Results for films with (010) faces: minimum direct gap and ionisation energy

Each row gives minimum direct gap and ionisation energy for one of 13 films with (010) faces. The values come from PBE calculations in GPAW. Before these calculations, all structures had been relaxed with PBEsol.

```
crystal        crystal structure    film  minimum direct gap (eV)  ionisation energy (eV)
SrCl2(010)                  Pnnm  16.6 Å                    5.150                    7.54
Si2GeN4(010)              P2_1/m   6.0 Å                    1.691                    6.17
Au2O3(010)                  Fdd2   9.6 Å                    0.265                    6.04
ZnSiS3(010)                   Cc  11.1 Å                    2.082                    5.85
Nb2O5(010)                  Pmmn  12.9 Å                    2.079                    5.77
AlGa5P6(010)                  Cm   5.8 Å                    0.498                    5.51
Al2AsP(010)               Pmc2_1  20.4 Å                    1.608                    5.35
Ga2AsN(010)                   Cm   5.3 Å                    1.419                    5.32
GaAlAs2(010)                  Cm   6.0 Å                    0.414                    5.08
TeO2(010)             P2_12_12_1   4.9 Å                    2.899                    5.03
NaBiS2(010)                 Fdd2   8.7 Å                    0.912                    4.74
CaMgC2N4(010)               C2/m   8.6 Å                    3.167                    4.63
Sb2Te2Se(010)               C2/m   6.3 Å                    0.314                    4.37
```

- SrCl2(010) has the highest ionisation energy in the table, at 7.54 eV. Sb2Te2Se(010) has the lowest, at 4.37 eV.
- In this table the ionisation energy and the minimum direct gap show no clear relation.
- GaAlAs2(010) and TeO2(010) are close in ionisation energy (5.08 eV, 5.03 eV) but not in minimum direct gap (0.414 eV, 2.899 eV).